### Longitudinal speed of sound, volume per atom and bulk modulus computed for crystals of space group Cm

For 13 crystals of space group Cm, the longitudinal speed of sound, volume per atom and bulk modulus given below were obtained from PET-OMat-S calculations performed with UPET 0.3.1. The mean atomic mass listed in the table follows from the composition and requires no calculation.

```
crystal     longitudinal speed of sound (km/s)  volume per atom (Å³)  bulk modulus (GPa)  mean atomic mass (u)
CrPd3Pt                                  4.154                 14.91                 130                113.27
TiSnSe2S2                                3.676                 24.11                  34                 64.77
TaVP2O10                                 4.933                 13.01                  58                 32.42
TaNb3VN5                                 8.209                 10.62                 325                 58.06
Ga3InAsN3                                5.420                 15.47                 106                 55.12
NiCu2Pt                                  4.576                 12.64                 179                 95.22
CdNiTe2                                  2.991                 28.84                  45                106.58
NiPd2RuSi8                               5.454                 15.17                 137                 49.77
Ni3Sn2Bi2                                3.586                 19.75                  85                118.78
Zn2Cd3HgS6                               4.120                 24.20                  56                 71.75
Zr2Hf4C5N                                6.571                 12.57                 232                 80.87
Cs4Sb3P3                                 1.999                 45.35                   9                 98.98
Si3GeSn2                                 5.074                 25.72                  58                 65.72
```

The volume per atom tends to be smaller where the bulk modulus is higher, although the trend is not strict. One departure from the trend involves Ga3InAsN3 and TaVP2O10: Ga3InAsN3 has the higher bulk modulus of the two (106 GPa versus 58 GPa) but the larger volume per atom (15.47 Å³ versus 13.01 Å³).

Those 3 crystals that contain nitrogen show a mean bulk modulus of 221 GPa, whereas the others show 79 GPa. The highest bulk modulus in the table is that of TaNb3VN5, at 325 GPa, whereas Cs4Sb3P3, at 9 GPa, has the lowest.